## Computed lattice parameter b and Fermi velocity for crystals of space group Pmmm that contain palladium

For 6 crystals of space group Pmmm that contain palladium, the table gives the lattice parameter b and Fermi velocity. The calculations used LDA as implemented in SIESTA 5.4.2.

```
crystal    b (Å)  mean Fermi velocity (×10⁵ m/s)
NiPdPtRu  3.7380                             3.1
Fe2PdPt   3.6751                             4.4
CoPdPtW   3.7335                             2.4
FeNiPdPt  3.7488                             3.0
CoNiPd2   3.5678                             2.9
NiCuPdSn  3.7321                             6.0
```

Of all entries, FeNiPdPt has the largest lattice parameter b (3.7488 Å). CoNiPd2 has the smallest (3.5678 Å). Across the table, the lattice parameter b does not predict the Fermi velocity in any clear way. With almost equal lattice parameters b (3.7380 Å and 3.7321 Å), NiPdPtRu and NiCuPdSn still differ in Fermi velocity: 3.1 ×10⁵ m/s against 6.0 ×10⁵ m/s. The calculations say nothing about whether each of these crystals can be made. Some are known only on paper.